### Films with (001) faces: density of states near the Fermi level and work function

The following table gathers 15 films with (001) faces, together with their density of states near the Fermi level and work function as calculated at the PBE level in CP2K. All calculations start from structures that were relaxed with PBEsol in a previous step.

| crystal | crystal structure | film | DOS within 0.2 eV of the Fermi level (states/eV per atom) | work function (eV) |
|---|---|---|---|---|
| HfTa2Si6(001) | C222 | 6.6 Å | 0.927 | 4.2 |
| Ga4Ru3(001) | C2/m | 9.6 Å | 0.883 | 4.2 |
| Fe(001) | fcc | 3.4 Å | 0.835 | 4.7 |
| LaTe(001) | rock salt | 12.8 Å | 0.650 | 3.1 |
| Ni2PdSb4(001) | C2/m | 10.6 Å | 0.571 | 4.5 |
| CrSb2(001) | Pnnm | 7.8 Å | 0.538 | 4.2 |
| VO2(001) | P4_2/mnm | 5.6 Å | 0.449 | 4.9 |
| RuO2(001) | rutile | 10.8 Å | 0.431 | 4.4 |
| Co2PtSi6(001) | Immm | 5.7 Å | 0.392 | 4.8 |
| NbSi2(001) | I4/mmm | 8.2 Å | 0.361 | 4.3 |
| PtBi2(001) | Pa-3 | 13.4 Å | 0.357 | 4.1 |
| ZrN(001) | rock salt | 11.4 Å | 0.323 | 2.4 |
| NiSi(001) | P2_13 | 8.9 Å | 0.315 | 4.8 |
| Ag(001) | fcc | 8.1 Å | 0.281 | 4.2 |
| YSb(001) | rock salt | 15.3 Å | 0.138 | 4.2 |

A plot of the density of states near the Fermi level against the work function would show the points scattered without a clear trend. As for the density of states near the Fermi level, the two ends of the range are marked by HfTa2Si6(001) with 0.927 states/eV per atom and by YSb(001) with 0.138 states/eV per atom.